Table of volume per atom and density for crystals that contain copper

The following entries cover 12 crystals that contain copper. Their volume per atom and density are calculated values, obtained with AM05 in VASP 6.6.1. The column of mean atomic mass is fixed by the formula of each crystal and is not a computed result.

```
crystal              mean atomic mass (u)  volume per atom (Å³)  density (g/cm³)
VCu3Se2S2 (Cmm2)                     58.0                 20.16             4.77
CuInS2 (I-42d)                       60.6                 20.92             4.81
Al4CuRh (I422)                       45.7                 14.83             5.12
NaCu2 (cubic Laves)                  50.0                 15.18             5.47
CuBiS2 (I-42d)                       84.2                 23.81             5.87
Y3Zn2Cu (P4/mmm)                     76.8                 21.32             5.98
TiAlCuRh (F-43m)                     60.3                 13.63             7.35
LaCu5 (P6/mmm)                       76.1                 15.21             8.31
In4NiCu7 (P-3m1)                     80.2                 14.32             9.30
CuAg (CsCl type)                     85.7                 14.03            10.14
CuPd (CsCl type)                     85.0                 12.97            10.88
AlCuAgPt (Pmmm)                      98.4                 14.13            11.56
```

A larger volume per atom generally goes with a lower density in this table, with some exceptions. One exception is CuBiS2: its volume per atom of 23.81 Å³ is larger than the 20.16 Å³ of VCu3Se2S2, but its density, 5.87 g/cm³, is higher than that of VCu3Se2S2, 4.77 g/cm³. The greater density of CuBiS2 compared with VCu3Se2S2, despite its larger volume per atom, follows from its higher mean atomic mass: 84.2 u as opposed to 58.0 u. Since density is mean atomic mass over volume per atom, the heavier atoms more than offset the extra volume.

It should be borne in mind that calculations of this sort cannot establish whether all of these crystals can be made. Some exist only on paper.